The table lists 6 films with (101) faces. For each, it gives the density of states near the Fermi level and mean nearest-neighbour distance. The values were calculated with PBEsol in VASP 6.6.1.

```
crystal        crystal structure    film  DOS within 0.2 eV of the Fermi level (states/eV per atom)  mean nearest-neighbour distance (Å)
Pt2Si(101)                I4/mmm   6.6 Å                                                       0.22                                2.395
SrCu2As2(101)             I4/mmm   7.7 Å                                                       0.37                                2.519
Ni2B(101)                 I4/mcm   8.0 Å                                                       0.62                                2.036
LaNi2As2(101)             I4/mmm  11.4 Å                                                       0.72                                2.448
FeO(101)                P4_2/mmc   7.3 Å                                                       0.83                                1.868
CuIr2(101)                I4/mcm   3.5 Å                                                       1.05                                2.482
```

In these crystals, the mean nearest-neighbour distance did not follow the density of states near the Fermi level in any clear way. The largest mean nearest-neighbour distance belonged to SrCu2As2(101). It came to 2.519 Å. The smallest belonged to FeO(101), at 1.868 Å.